**Single layers: energy above the bulk, minimum direct gap and electron affinity**

Using VASP at the r2SCAN+D3(BJ) level, the energy above the bulk, minimum direct gap and electron affinity were obtained for 16 single layers. They are listed below.

| crystal | energy above the bulk (J/m²) | minimum direct gap (eV) | electron affinity (eV) |
|---|---|---|---|
| SiH | 0.2 | 2.7 | 2.83 |
| YCl3 | 0.1 | 5.6 | 3.16 |
| As2S3 | 0.3 | 2.7 | 3.57 |
| SbBr3 | 0.1 | 3.5 | 3.79 |
| IrBr3 | 0.2 | 2.1 | 3.94 |
| Sb6Te7Se2 | 0.3 | 1.0 | 4.30 |
| Pt2SnSe4S2 | 0.3 | 2.0 | 4.33 |
| NbReMoS6 | 0.4 | 1.4 | 4.59 |
| BiIO | 0.3 | 2.3 | 4.64 |
| Hf2Sn2Se5S3 | 0.3 | 1.6 | 5.13 |
| ZrHfS4 | 0.3 | 1.5 | 5.19 |
| Zr2Hf3S10 | 0.3 | 1.6 | 5.20 |
| Zr3Hf2S10 | 0.3 | 1.6 | 5.21 |
| PtO2 | 0.5 | 2.5 | 5.30 |
| Nb2Sn3S10 | 0.3 | 0.4 | 5.67 |
| Hf3SnSe2S6 | 0.3 | 0.4 | 6.22 |

On the whole, the minimum direct gap is smaller where the electron affinity is larger. Compare PtO2 with Sb6Te7Se2: the electron affinity is 5.30 eV and 4.30 eV respectively, so PtO2 has the larger electron affinity, yet its minimum direct gap is larger (2.5 eV against 1.0 eV).

At 6.22 eV, the electron affinity of Hf3SnSe2S6 is the largest in the table. That of SiH, 2.83 eV, is the smallest. The 5 crystals that contain hafnium have a mean electron affinity of 5.39 eV. The others average 4.19 eV.